Young's modulus and Poisson's ratio of crystals that contain cadmium, calculated values

Using Quantum ESPRESSO 7.5 with PBEsol, the Young's modulus and Poisson's ratio were calculated for 8 crystals that contain cadmium, and the results are collected below.

\begin{tabular}{lrrr}
\hline
crystal & structure & Young's modulus (GPa) & Poisson's ratio \\
\hline
TiCdN2 & I-42d & 125 & 0.36 \\
CdCoO2 & P4/mmm & 106 & 0.39 \\
CdSe & rock salt & 80 & 0.32 \\
SrCd2Si2 & I4/mmm & 73 & 0.30 \\
ZnCdHgTe3 & P3m1 & 42 & 0.34 \\
MgCdHgSe3 & P3m1 & 40 & 0.37 \\
Cd2TeSe & Cm & 38 & 0.36 \\
MgCd2Te2Se & Cm & 37 & 0.36 \\
\hline
\end{tabular}

No clear relation between Poisson's ratio and Young's modulus is evident in this table. The Poisson's ratio ranges from 0.30 for SrCd2Si2 to 0.39 for CdCoO2.